For 8 crystals of space group P6/mmm that contain phosphorus, the mean nearest-neighbour distance and lattice parameter c were calculated with MACE-MPA-0. The program used was MACE. The table below shows the results. Unlike the other columns, the mean atomic mass is fixed by the formula and needs no calculation.

```
crystal	mean nearest-neighbour distance (Å)	c (Å)	mean atomic mass (u)
Ag2P	2.7337	2.756	82.24
YP2	2.6193	3.689	50.28
ErP2	2.5915	3.566	76.40
HfP2	2.5837	3.302	80.15
ZrP2	2.5808	3.334	51.06
ScP2	2.5366	3.507	35.63
VP2	2.4940	2.621	37.63
HfCo3P2	2.3163	3.393	69.54
```

YP2 has the largest lattice parameter c, 3.689 Å. VP2 has the smallest, 2.621 Å. The lattice parameter c does not follow the mean atomic mass in any clear way for these crystals.